# Overview of crystals of three elements with calculated formation energies

The values in this table come from PBE calculations in GPAW 26.7.0 and cover the formation energies of 10 crystals of three elements. We take the mean atomic mass from the formula, not from the calculations.

\begin{tabular}{lrrr}
\hline
crystal & structure & mean atomic mass (u) & formation energy (eV/atom) \\
\hline
GeSiO3 & Amm2 & 29.7 & -1.81 \\
CaNiO2 & R-3m & 32.7 & -1.71 \\
Ni3RuSi8 & Pm-3m & 41.8 & -0.37 \\
ZrSn3O8 & Fmm2 & 47.9 & -1.75 \\
NaMo3S3 & P6\_3/m & 58.1 & -0.75 \\
Al3CoAg2 & P3m1 & 59.3 & -0.12 \\
HfTiC2 & P6\_3mc & 62.6 & -0.38 \\
Sc2NiSe4 & spinel & 66.4 & -1.17 \\
Pd4Se3S5 & R3 & 68.6 & -0.21 \\
SnPbC2 & P3m1 & 87.5 & 1.08 \\
\hline
\end{tabular}

- Crystals with a higher formation energy mostly have a higher mean atomic mass as well.
- The tendency does not hold between Ni3RuSi8 and Sc2NiSe4: the formation energy is -0.37 eV/atom for Ni3RuSi8 and -1.17 eV/atom for Sc2NiSe4, but the mean atomic mass is 41.8 u for Ni3RuSi8 and 66.4 u for Sc2NiSe4, so Ni3RuSi8 has the lower mean atomic mass.
- GeSiO3 marks the lower end of the formation energy values with -1.81 eV/atom, and SnPbC2 the upper end with 1.08 eV/atom.